**Electron affinity, band gap and surface energy of films that contain nitrogen**

For 11 films that contain nitrogen, the electron affinity, band gap and surface energy were obtained from PBE calculations carried out in Quantum ESPRESSO, and the results are compiled below.

```
crystal,crystal structure,film,electron affinity (eV),band gap (eV),surface energy (J/m²)
CaCN2(11-20),R-3m,3.7 Å,1.957,3.47,0.490
Mg2ZnSi3N6(010),Cm,13.8 Å,3.326,1.21,0.876
Sc5GaN6(100),C2/m,20.3 Å,3.299,0.24,1.068
GaBPN(11-20),R3m,4.8 Å,4.755,0.48,1.282
ScIn2N3(100),Cmc2_1,5.3 Å,4.327,0.77,1.338
Nb3N5(001),Cmcm,5.2 Å,4.887,0.50,1.483
LiSi2N3(110),Cmc2_1,13.8 Å,1.829,3.71,1.624
MgSiN2(100),Pna2_1,10.6 Å,2.622,2.16,1.848
AlN(10-10),P6_3/mmc,14.3 Å,2.848,1.75,1.849
Li2HfN2(10-11),P-3m1,7.5 Å,2.343,0.97,1.976
BN(110),zinc blende,5.1 Å,3.888,2.57,2.659
```

A larger band gap is generally accompanied by a smaller electron affinity, although the trend is not strict. This tendency is not followed by BN(110) and Li2HfN2(10-11). Although the band gap of BN(110) is larger (2.57 eV against 0.97 eV), its electron affinity of 3.888 eV is larger than the 2.343 eV of Li2HfN2(10-11). With 3.71 eV, the band gap of LiSi2N3(110) is the largest in the set. The smallest band gap, 0.24 eV, is calculated for Sc5GaN6(100).